This page collects calculated values of band gap, ionisation energy and electron affinity for 11 films with (110) faces. All calculations were carried out in VASP with HSEsol. The crystal structures used here had previously been relaxed with PBE.

| crystal | crystal structure | film | band gap (eV) | ionisation energy (eV) | electron affinity (eV) |
|---|---|---|---|---|---|
| BaCl2(110) | fluorite | 12.9 Å | 5.90 | 7.099 | 1.196 |
| KI(110) | CsCl type | 15.4 Å | 3.93 | 5.760 | 1.831 |
| NaLaO2(110) | I4_1/amd | 8.5 Å | 2.86 | 4.317 | 1.459 |
| ZnTe(110) | zinc blende | 6.6 Å | 2.40 | 5.858 | 3.460 |
| SiGe(110) | zinc blende | 6.0 Å, H-capped | 2.16 | 5.190 | 3.034 |
| AlP(110) | zinc blende | 7.8 Å | 2.11 | 6.291 | 4.180 |
| InCuSe2(110) | I-42d | 4.1 Å | 2.01 | 5.963 | 3.956 |
| GaCuSe2(110) | I-42d | 10.1 Å | 1.87 | 5.979 | 4.109 |
| InP(110) | zinc blende | 12.6 Å | 1.67 | 5.650 | 3.977 |
| Li3Sb(110) | Fm-3m | 9.3 Å | 1.48 | 4.194 | 2.715 |
| HgTe(110) | zinc blende | 11.8 Å | 0.85 | 5.421 | 4.568 |

The electron affinities range from 1.196 eV for BaCl2(110) to 4.568 eV for HgTe(110). The electron affinities and band gaps broadly run against each other: where the electron affinity is larger, the band gap is mostly smaller. One departure concerns AlP(110) and Li3Sb(110). The electron affinity is 4.180 eV for AlP(110) and 2.715 eV for Li3Sb(110), while the band gap is 2.11 eV and 1.48 eV respectively, so the band gap of AlP(110) is larger despite the larger electron affinity.